Band gap and shear modulus of crystals that contain indium

Below are band gap and shear modulus for 12 crystals that contain indium. All numbers come from PBE+D3(BJ) calculations run in the unnamed plane-wave code.

```
crystal,structure,band gap (eV),shear modulus (GPa)
AlGa2In3Se6,Cm,0.948,18.7
GaIn3SeS3,Pm,0.693,16.9
InP,R-3m,0.596,30.3
InSe,C2/m,0.553,18.2
GaIn3Se2S2,Pm,0.541,16.4
Ga2In2TeSe3,Cm,0.334,16.1
In6Te2SeS3,Cm,0.277,13.9
In4Te3S,Pm,0.219,13.4
Ga2In2TeSe3,P3m1,0.169,16.3
ScInSiS,P3m1,0.000,22.5
InSe,NiAs type,0.000,26.7
In2Te3,R-3m,0.000,17.0
```

- GaIn3SeS3 and In2Te3 have nearly the same shear modulus (16.9 GPa and 17.0 GPa) but clearly different band gaps: 0.693 eV and 0.000 eV.
- The shear modulus and the band gap do not follow each other in any clear way here.
- The 5 crystals that contain gallium have a mean band gap of 0.537 eV. The others average 0.235 eV.

Band gaps from PBE+D3(BJ) tend to be smaller than measured.